For 11 crystals that contain tin, the mean nearest-neighbour distance and maximum zone-centre phonon frequency without LO shift given here were calculated with PET-OMat-S, using UPET 0.3.1. Calculations of this kind do not show whether all of these crystals can be made, and some of them exist only on paper.

| crystal | mean nearest-neighbour distance (Å) | max. phonon at Γ, no LO shift (cm⁻¹) |
|---|---|---|
| BaSnP2O8 (P-3m1) | 1.70 | 1136.7 |
| Si5Ge2SnC4 (P3m1) | 1.99 | 797.8 |
| Si3Sn5C2 (Cm) | 2.25 | 961.8 |
| Si7Sn (R3) | 2.39 | 458.6 |
| Au4SnPbP4 (Amm2) | 2.41 | 484.6 |
| TiMn5Sn2 (Amm2) | 2.53 | 283.3 |
| Si3Ge6SnPb2 (P31m) | 2.55 | 328.5 |
| Si6Sn5 (C2/c) | 2.62 | 350.9 |
| Zn6SnSe7 (I4/mmm) | 2.64 | 173.0 |
| Cu3PtSn4 (P2/m) | 2.65 | 234.9 |
| Li2AgSn (F-43m) | 2.85 | 317.5 |

Crystals with a larger mean nearest-neighbour distance mostly have a lower maximum zone-centre phonon frequency without LO shift. Si6Sn5 goes against this trend. Its mean nearest-neighbour distance is larger than that of TiMn5Sn2, 2.62 Å against 2.53 Å. Yet its maximum zone-centre phonon frequency without LO shift is higher, 350.9 cm⁻¹ against 283.3 cm⁻¹. The tendency is broken again by Li2AgSn and Zn6SnSe7. With 2.85 Å, the mean nearest-neighbour distance of Li2AgSn is larger than the 2.64 Å of Zn6SnSe7, whereas its maximum zone-centre phonon frequency without LO shift is higher, at 317.5 cm⁻¹ compared with 173.0 cm⁻¹. Among these crystals, BaSnP2O8 has the highest maximum zone-centre phonon frequency without LO shift, at 1136.7 cm⁻¹, and Zn6SnSe7 the lowest, at 173.0 cm⁻¹.